Calculations with PBE+U in VASP give the volume per atom and maximum atomic spin moment for each of the 18 crystals that contain oxygen in the table.

\begin{tabular}{lrrr}
\hline
crystal & structure & volume per atom (Å³) & max. spin moment of an atom (μB) \\
\hline
RbK3Ni2O4 & Cccm & 18.32 & 1.74 \\
RbKVO3 & Cmcm & 18.16 & 1.07 \\
NaTi2NiO6 & C222 & 17.92 & 2.13 \\
Na11Fe2Ag3O9 & P3 & 17.44 & 4.17 \\
K3Na3NiO4 & P6\_3mc & 16.80 & 1.76 \\
BaCr2B2O7 & C2 & 15.93 & 2.84 \\
Gd3InO6 & R-3 & 15.50 & 6.84 \\
CsV2InO7 & P2/c & 15.12 & 0.00 \\
BaCr2Sb2O8 & R-3 & 14.73 & 2.94 \\
VAg2O2F & P-1 & 13.97 & 1.88 \\
BaCr4O8 & R-3 & 13.37 & 3.00 \\
MgZr2MnO6 & R3 & 12.25 & 4.61 \\
Lu3VO7 & C222\_1 & 12.21 & 0.00 \\
Sr3V2FeO9 & P-3m1 & 11.97 & 4.23 \\
Fe4O3F5 & Cmcm & 11.67 & 4.30 \\
SrGaFeO4 & Pnma & 11.60 & 4.28 \\
Mg3CrO4F & I4/mcm & 10.49 & 2.79 \\
NaLi2V6O12 & P-3 & 10.20 & 1.50 \\
\hline
\end{tabular}

The volume per atom does not rise or fall with the maximum atomic spin moment in any consistent manner here. Averaged over the 3 crystals that contain potassium, the volume per atom comes to 17.76 Å³, compared with 13.62 Å³ for the rest. Of the crystals in the table, RbK3Ni2O4 has the largest volume per atom (18.32 Å³) and NaLi2V6O12 has the smallest volume per atom (10.20 Å³).